Listed are 17 point defects in crystals that contain manganese with their gap between filled and empty levels and maximum atomic spin moment, all computed at the HSE06 level in VASP. The structures used here are those relaxed with PBEsol.

| crystal | crystal structure | defect | gap between filled and empty levels (eV) | max. spin moment of an atom (μB) |
|---|---|---|---|---|
| Ca2Mn3O8 | C2/m | Cr-doped, cell of 26 atoms | 2.76 | 2.980 |
| Ba2MnMoO6 | Fm-3m | 16.7% N | 2.09 | 3.700 |
| MnHO2 | P2_1/c | 25% Zn | 0.32 | 3.878 |
| K2MnS2 | Ibam | 25% Ba | 0.76 | 4.059 |
| BaLa2MnS5 | I4/mcm | Lu-doped, cell of 36 atoms | 1.74 | 4.274 |
| MnGeP2Se6 | – | Se-on-P antisite, sheet, cell of 30 atoms | 0.44 | 4.304 |
| K2V2MnO7 | P-42_1m | Ti-doped, cell of 24 atoms | 1.55 | 4.398 |
| MnS | R-3m | S vacancy, cell of 27 atoms | 2.08 | 4.401 |
| MnCr2O4 | spinel | Bi-doped, cell of 28 atoms | 0.00 | 4.452 |
| MnCd4Te5 | I-4 | Te vacancy (next to 4 Cd), cell of 29 atoms | 2.03 | 4.474 |
| MnO | R-3m | Fe-doped, −3.6% biaxial strain in the (0001) plane, cell of 28 atoms | 2.80 | 4.497 |
| Cs2MnCl4 | I4/mmm | Sb-doped, cell of 28 atoms | 0.48 | 4.528 |
| MnGeO3 | R-3 | In-doped, cell of 40 atoms | 0.00 | 4.551 |
| MnNiCl4 | – | 16.7% In, sheet | 0.07 | 4.551 |
| Na6MnCl8 | Fm-3m | Cl vacancy (5-fold site), cell of 29 atoms | 0.91 | 4.555 |
| MnH2O2 | – | Mn vacancy, sheet, cell of 34 atoms | 2.16 | 4.596 |
| Mn3NiF8 | P2/m | Ni-on-Mn antisite (site 2 of 2), cell of 24 atoms | 4.34 | 4.645 |

- For Cr-doped Ca2Mn3O8 the gap between filled and empty levels is 2.76 eV and the maximum atomic spin moment is 2.980 μB. For Fe-doped MnO they are 2.80 eV and 4.497 μB, so only the maximum atomic spin moment differs clearly.
- In this table, the maximum atomic spin moment does not follow the gap between filled and empty levels in any clear way.
- The gap between filled and empty levels averages 0.49 eV among the 3 crystals that contain chlorine and 1.65 eV among the others.